# Substitution energy and maximum gap near the Fermi level of point defects in crystals that contain potassium

What follows is a table of 16 point defects in crystals that contain potassium together with their substitution energy and maximum gap near the Fermi level, each value calculated with PBEsol in VASP.

| crystal | crystal structure | defect | substitution energy (eV) | max. gap near the Fermi level (eV) |
|---|---|---|---|---|
| KNaTa2O6 | P4/mmm | Cl-doped, cell of 40 atoms | 3.737 | 2.26 |
| K2NaCl3 | P-3m1 | O-doped, cell of 24 atoms | 3.086 | 3.85 |
| KNiF3 | cubic perovskite | Ba-doped, cell of 30 atoms | -2.183 | 1.19 |
| K2Se | I4/mmm | Cl-doped, +1.5% biaxial strain in the (001) plane, cell of 24 atoms | -0.063 | 1.77 |
| K2V2MnO7 | P-42_1m | Ti-doped, cell of 24 atoms | -0.821 | 0.50 |
| K3NaS2O8 | P-3m1 | Sr-doped, cell of 42 atoms | 1.259 | 5.14 |
| KLiTe | P4/nmm | Cd-doped, +1.5% biaxial strain in the (001) plane, cell of 24 atoms | 2.189 | 1.59 |
| KPt2S3 | R-3m | P-doped, cell of 24 atoms | 0.968 | 0.37 |
| KMgScN2 | P-4m2 | In-doped, cell of 40 atoms | 2.399 | 1.31 |
| KY2CuS4 | Cmcm | N-doped, cell of 32 atoms | 3.506 | 0.76 |
| K3LiGe4 | Pnma | Sr-doped, cell of 32 atoms | 0.116 | 0.82 |
| KInTe2 | I4/mcm | Ti-doped, cell of 32 atoms | -0.015 | 0.91 |
| KS | P-62m | Se-doped, cell of 36 atoms | 0.117 | 1.33 |
| KClO3 | R3m | Rb-doped, cell of 35 atoms | -0.018 | 5.04 |
| K3TaO8 | I-42m | Rb-doped, cell of 24 atoms | 0.048 | 3.17 |
| K2SnCl6 | P2_1/c | Cs-doped, cell of 36 atoms | -0.188 | 2.75 |

Sorting the table by substitution energy does not bring the maximum gap near the Fermi level into any recognisable order.